# Computed density and volume per atom of selected crystals that contain sulfur

I calculated the density and volume per atom for 13 crystals that contain sulfur with rev-vdW-DF2, using VASP, and list the results below. The mean atomic mass column comes from the formula alone, not from the calculations.

```
crystal	mean atomic mass (u)	density (g/cm³)	volume per atom (Å³)
Y2MgS4 (spinel)	47.19	3.2	24.41
ZrSnS4 (P-3m1)	56.36	4.1	22.67
W3MoS12 (P4)	64.51	4.5	24.07
Si2Ge2Se7S (Cm)	65.52	4.9	22.04
CdPbSeS (P-6m2)	107.66	5.4	33.11
GeBi2Sb2S7 (P-3m1)	79.88	5.5	24.28
Sn4TeSe2S (Pm)	99.06	5.8	28.23
Sn4Te3S (Cmc2_1)	111.21	6.0	30.62
NbReS4 (P-6m2)	67.89	6.1	18.36
TiMoTe3S (P3m1)	93.11	6.4	24.28
Bi2S3 (C2/m)	102.83	6.7	25.42
ReSnTe3S (P3m1)	119.96	8.0	24.85
HgS (rock salt)	116.33	9.1	21.18
```

Of all entries, HgS shows the highest density (9.1 g/cm³) and Y2MgS4 the lowest (3.2 g/cm³). I see a general tendency for density and mean atomic mass to increase together. NbReS4 and CdPbSeS go against this: NbReS4 has the higher density of the two (6.1 g/cm³ against 5.4 g/cm³), yet its mean atomic mass is lower (67.89 u against 107.66 u). Despite its heavier atoms, CdPbSeS is less dense than NbReS4, because its atoms take up more room (33.11 Å³ against 18.36 Å³ per atom). With density equal to mean atomic mass over volume per atom, the volume difference decides the comparison. Although the density of Sn4Te3S (6.0 g/cm³) is close to that of NbReS4 (6.1 g/cm³), their values of mean atomic mass, 111.21 u and 67.89 u, are well separated.

Calculations of this kind do not show whether all of these crystals can be made, and some of them exist only on paper.